This table contains 11 crystals that contain zirconium. For each, the formation energy, mean nearest-neighbour distance and density were calculated with PBEsol in Quantum ESPRESSO.

| crystal | structure | formation energy (eV/atom) | mean nearest-neighbour distance (Å) | density (g/cm³) |
|---|---|---|---|---|
| ScZr3Ru4 | Im-3m | −0.651 | 2.785 | 9.027 |
| ZrHfTi2Si6Ge2 | C2 | −0.590 | 2.600 | 6.126 |
| ZrGa12 | Fm-3m | 0.290 | 2.454 | 5.403 |
| ZrHfN | Cmmm | −1.397 | 2.227 | 10.199 |
| Zr2Ti2MoC5 | R3m | −0.722 | 2.203 | 6.542 |
| ZrNb4N5 | Immm | −1.367 | 2.181 | 8.229 |
| ZrHfCrN3 | P3m1 | −1.482 | 2.157 | 9.607 |
| ZrRu2N3 | P-3m1 | −0.345 | 2.137 | 9.228 |
| ZrTiGe2O6 | Fm-3m | −2.097 | 2.108 | 5.081 |
| ZrTiO4 | R-3m | −3.175 | 2.087 | 5.635 |
| ZrHfTiPb3O9 | Pm | −2.525 | 2.062 | 8.795 |

In most cases, a higher formation energy goes with a larger mean nearest-neighbour distance. ZrRu2N3 and ZrHfN depart from this tendency. The formation energy of ZrRu2N3 is higher (−0.345 eV/atom against −1.397 eV/atom), but its mean nearest-neighbour distance is smaller (2.137 Å against 2.227 Å). ZrGa12 shows the highest formation energy in the table, 0.290 eV/atom. The lowest formation energy, −3.175 eV/atom, belongs to ZrTiO4.